# Formation energy, density, band gap and volume per atom of crystals of space group Cmc2_1

The table lists formation energy, density, band gap and volume per atom for 12 crystals of space group Cmc2_1. All values were calculated with PBEsol in the unnamed code.

```
crystal     formation energy (eV/atom)  density (g/cm³)  band gap (eV)  volume per atom (Å³)
HfSiO4                          -3.048            3.252          4.908                  23.0
Si3SnC2                          0.297            4.537          0.000                  13.8
LiGe2N3                         -0.434            4.851          2.890                  11.1
Si2SnC3                          0.085            4.903          2.385                  11.9
Ga3Sb2As                        -0.158            5.519          0.000                  26.5
Ag2SiTe3                        -0.022            5.903          0.456                  29.4
InB2N3                          -0.407            5.968          0.828                   8.3
In3As2N                         -0.068            6.113          0.000                  23.0
TaVO4                           -2.461            7.139          0.656                  11.5
NiAs                            -0.330            8.002          0.000                  13.9
CrMo2N3                         -0.595            8.601          0.000                   9.2
Hf3CoNiSi3                      -0.926           10.328          0.000                  14.8
```

The largest volume per atom belongs to Ag2SiTe3, at 29.4 Å³. The smallest belongs to InB2N3, at 8.3 Å³. There is no clear pattern between the volume per atom and the band gap in this data.